**Calculated surface energy and ionisation energy of films that contain germanium**

The following table holds the surface energy and ionisation energy of 7 films that contain germanium. All values come from calculations with PBE in Quantum ESPRESSO.

| crystal | crystal structure | film | surface energy (J/m²) | ionisation energy (eV) |
|---|---|---|---|---|
| GeSnTeS(010) | Cm | 6.3 Å | 0.3 | 4.66 |
| Si2GeSnC2(010) | Cm | 3.5 Å | 0.7 | 4.98 |
| RuGeS(100) | Pmn2_1 | 7.4 Å | 1.3 | 4.54 |
| Si4GeC(010) | Cm | 5.4 Å | 1.2 | 4.95 |
| SiGe2Pb3C6(10-10) | P31m | 5.2 Å | 0.7 | 4.44 |
| MgGeP2(110) | I-42d | 4.1 Å | 0.6 | 5.66 |
| Ge3SnPb2(100) | I-4m2 | 4.5 Å | 0.4 | 4.35 |

For these crystals, knowing the surface energy tells us little about the ionisation energy. The ionisation energy spans from 4.35 eV for Ge3SnPb2(100) to 5.66 eV for MgGeP2(110).